### Calculated longitudinal speed of sound, density and bulk modulus of crystals of space group C2/m

Scope: 11 crystals of space group C2/m. Quantities: longitudinal speed of sound, density and bulk modulus. Method: PET-OMat-S, run in UPET 0.3.1.

| crystal | longitudinal speed of sound (km/s) | density (g/cm³) | bulk modulus (GPa) |
|---|---|---|---|
| Y2InN3 | 6.24 | 6.52 | 146 |
| NbWMo2 | 5.61 | 11.84 | 243 |
| TiAl6Ni | 6.78 | 3.71 | 104 |
| Rh2Ru5 | 6.47 | 12.16 | 281 |
| MnSb4 | 3.39 | 6.70 | 37 |
| Ta5MoC6 | 6.47 | 13.37 | 316 |
| V3CrO8 | 8.78 | 4.48 | 207 |
| Ti5VC6 | 9.85 | 5.03 | 254 |
| Ta4WMo3N8 | 6.92 | 12.95 | 343 |
| Ti4CN3 | 9.71 | 5.22 | 262 |
| RbKLa2Te4 | 3.01 | 4.64 | 24 |

- As a rule, the density is higher for the crystals whose bulk modulus is higher.
- One exception is V3CrO8 against MnSb4: V3CrO8 has the higher bulk modulus (207 GPa against 37 GPa), yet its density is lower (4.48 g/cm³ against 6.70 g/cm³).
- The density ranges from 3.71 g/cm³ for TiAl6Ni to 13.37 g/cm³ for Ta5MoC6.
- For the 3 crystals that contain molybdenum, the mean density is 12.72 g/cm³, compared with 6.06 g/cm³ for the others.